This page gives calculated density, mean nearest-neighbour distance and minimum direct gap for 6 crystals of space group P4/nmm. The calculations were done in GPAW at the PW91 level.

| crystal | density (g/cm³) | mean nearest-neighbour distance (Å) | minimum direct gap (eV) |
|---|---|---|---|
| WO3 | 6.76 | 1.83 | 0.591 |
| CaClF | 2.99 | 2.57 | 5.663 |
| SnClF | 4.78 | 2.68 | 2.858 |
| SrClF | 3.89 | 2.71 | 5.952 |
| PbClF | 6.96 | 2.74 | 3.418 |
| BaClF | 4.44 | 2.86 | 5.450 |

On the whole, the density and the minimum direct gap move in opposite directions: a higher density tends to come with a smaller minimum direct gap. SrClF and CaClF do not follow this. The density of SrClF is higher (3.89 g/cm³ versus 2.99 g/cm³), but its minimum direct gap of 5.952 eV is larger than the 5.663 eV of CaClF. Replacing one element by the next one down its group does not shift the minimum direct gap consistently (CaClF 5.663 eV, SrClF 5.952 eV, BaClF 5.450 eV). With PW91, expect volumes a little above the measured ones and densities a little below.